# Computed longitudinal speed of sound and Debye temperature for crystals that contain antimony

Here are the longitudinal speed of sound and Debye temperature I calculated for 7 crystals that contain antimony, using r2SCAN+rVV10 as implemented in the unnamed code.

```
crystal       structure  longitudinal speed of sound (km/s)  elastic Debye temperature (K)
Bi5Sb3              R3m                               2.731                         156.47
PbSbS2Br           C2/m                               2.998                         164.58
YPtSb      half-Heusler                               4.390                         276.75
Y2NiPtSb2         P-4m2                               4.661                         308.62
Ca4Sb2O          I4/mmm                               5.185                         348.69
RuSb2              Pnnm                               5.300                         377.95
SrSb2O6           P-31m                               5.638                         418.76
```

If you rank the crystals by longitudinal speed of sound and then by Debye temperature, you get the same ranking both times. SrSb2O6 comes out with the highest longitudinal speed of sound in the table (5.638 km/s), and Bi5Sb3 with the lowest longitudinal speed of sound (2.731 km/s).